Crystals of space group P1 that contain oxygen: lattice parameter b and lattice parameter a

Here are 6 crystals of space group P1 that contain oxygen. The lattice parameter b and lattice parameter a in each row come from PET-OMAD-S+D3(BJ) calculations run in UPET.

| crystal | b (Å) | a (Å) |
|---|---|---|
| H2SeO3 | 4.96 | 4.627 |
| H2SO3 | 4.78 | 4.806 |
| NaLi3VInO6 | 5.63 | 4.899 |
| Na3LiVInO6 | 6.26 | 4.920 |
| Li4AlGa3O8 | 5.33 | 4.932 |
| ScAlGa2O6 | 6.23 | 6.124 |

Crystals with a larger lattice parameter b mostly have a larger lattice parameter a too. Compare H2SeO3 and H2SO3. The lattice parameter b of H2SeO3 is larger, 4.96 Å against 4.78 Å, but its lattice parameter a is smaller: 4.627 Å against 4.806 Å.